# Crystals of three elements: maximum zone-centre phonon frequency without LO shift and effective hole mass

For 8 crystals of three elements, the maximum zone-centre phonon frequency without LO shift and effective hole mass were calculated with PBE, using VASP, and the results are collected in the following table.

| crystal | structure | max. phonon at Γ, no LO shift (cm⁻¹) | hole mass (mₑ) |
|---|---|---|---|
| LaLuS3 | P3m1 | 278 | 0.441 |
| Ca4Sb2O | I4/mmm | 325 | 0.253 |
| MnGeO4 | Cmmm | 772 | 1.623 |
| ScNbO4 | P-4m2 | 636 | 1.417 |
| TiPtSi | half-Heusler | 282 | 0.762 |
| ScGaN2 | P3m1 | 601 | 2.529 |
| CaClF | P6_3/mmc | 326 | 1.394 |
| AlInO3 | R-3c | 680 | 1.836 |

As a rule, though with some exceptions, the crystals with a larger effective hole mass are also those with a higher maximum zone-centre phonon frequency without LO shift. One departure concerns ScGaN2 and MnGeO4. With an effective hole mass of 2.529 mₑ, ScGaN2 exceeds MnGeO4 (1.623 mₑ), while its maximum zone-centre phonon frequency without LO shift, at 601 cm⁻¹, is lower than that of MnGeO4, at 772 cm⁻¹. Within this set, the largest effective hole mass belongs to ScGaN2 (2.529 mₑ), while the smallest effective hole mass is found for Ca4Sb2O (0.253 mₑ). For ScNbO4 and CaClF the effective hole mass is practically the same (1.417 mₑ and 1.394 mₑ), whereas the maximum zone-centre phonon frequency without LO shift is not (636 cm⁻¹ and 326 cm⁻¹).